This section reports electron affinity, band gap and ionisation energy of 6 films with (100) faces, computed with HSE06@PBE in GPAW. The calculations were performed on structures previously relaxed with PBE.

```
crystal         crystal structure                    film  electron affinity (eV)  band gap (eV)  ionisation energy (eV)
Ga2InAsP2(100)                  –  8 Å, As at the surface                    3.60          1.928                     5.5
GaInP2(100)                Pmn2_1                   8.1 Å                    3.47          2.384                     5.9
AlGa4P5(100)                  I-4                  17.4 Å                    3.19          1.855                     5.0
SiO2(100)                P4_12_12                  10.2 Å                    4.27          4.138                     8.4
SiGe(100)                    Pmna         6.0 Å, H-capped                    3.06          2.053                     5.1
ZrO2(100)                P4_2/nmc                  21.7 Å                    1.62          5.501                     7.1
```

A higher ionisation energy mostly goes with a larger band gap in this set. The tendency does not hold for Ga2InAsP2(100) compared with SiGe(100). With a higher ionisation energy (5.5 eV, against 5.1 eV for SiGe(100)), Ga2InAsP2(100) has a smaller band gap, 1.928 eV against 2.053 eV. In this table the band gap is largest for ZrO2(100) and smallest for AlGa4P5(100), with values of 5.501 eV and 1.855 eV.